This table contains 9 films that contain indium together with their electron affinity and ionisation energy, each calculated with PBEsol as implemented in GPAW. The calculations used crystal structures that had been relaxed with PBE.

```
crystal,crystal structure,film,electron affinity (eV),ionisation energy (eV)
YScInN3(110),I4mm,9.5 Å,3.099,3.804
GaIn2SbP2(11-20),P3m1,4.3 Å,3.602,5.207
In2BiSb(110),–,"9 Å, Bi at the surface",3.745,4.249
InBP2(11-20),R3m,5.5 Å,4.208,4.296
GaInSbAs(11-20),P3m1,6.6 Å,4.222,4.975
GaIn2As3(100),Imm2,6.4 Å,4.431,4.916
Ga2InAs3(010),Imm2,6.2 Å,4.748,4.949
InN(11-20),wurtzite,5.4 Å,4.910,5.277
InGaZnO4(11-20),R3m,8.4 Å,4.974,6.204
```

- In general, the ionisation energy is higher where the electron affinity is larger.
- Compared with GaIn2SbP2(11-20), GaIn2As3(100) has a larger electron affinity (4.431 eV against 3.602 eV) and nevertheless a lower ionisation energy (4.916 eV against 5.207 eV).
- Among the listed crystals, the electron affinity is largest for InGaZnO4(11-20) (4.974 eV) and smallest for YScInN3(110) (3.099 eV).